## Calculated work function and mean nearest-neighbour distance of films with (11-20) faces

For 14 films with (11-20) faces, work function and mean nearest-neighbour distance were computed with Quantum ESPRESSO at the PBEsol level and are collected below.

\begin{tabular}{lrrrr}
\hline
crystal & crystal structure & film & work function (eV) & mean nearest-neighbour distance (Å) \\
\hline
BaPt(11-20) & NiAs type & 10.0 Å & 2.360 & 2.863 \\
AgAu(11-20) & WC type & 10.1 Å & 4.750 & 2.783 \\
CaSi2(11-20) & CdI2 type & 11.6 Å & 3.961 & 2.597 \\
NiSb(11-20) & NiAs type & 5.9 Å & 4.627 & 2.514 \\
LaNi2Si(11-20) & R-3m & 6.0 Å & 3.719 & 2.425 \\
NiGe(11-20) & R-3m & 9.8 Å & 4.678 & 2.389 \\
TaNbCN(11-20) & R3m & 6.3 Å & 3.949 & 2.086 \\
ScAlInN3(11-20) & P3m1 & 4.7 Å & 4.393 & 2.084 \\
Nb3V2N5(11-20) & – & 7 Å, V at the surface & 4.128 & 2.076 \\
LiCdO2(11-20) & R-3m & 9.6 Å & 5.518 & 2.055 \\
HfMoN2(11-20) & P-6m2 & 3.6 Å & 3.208 & 2.032 \\
TiAlN2(11-20) & R-3m & 4.3 Å & 3.725 & 2.023 \\
NbVN2(11-20) & P-6m2 & 4.3 Å & 3.836 & 1.988 \\
MoB2(11-20) & R-3m & 6.0 Å & 4.872 & 1.881 \\
\hline
\end{tabular}

Across the set, work function spans 2.360 eV (BaPt(11-20)) to 5.518 eV (LiCdO2(11-20)). No clear relation between work function and mean nearest-neighbour distance is apparent in this table.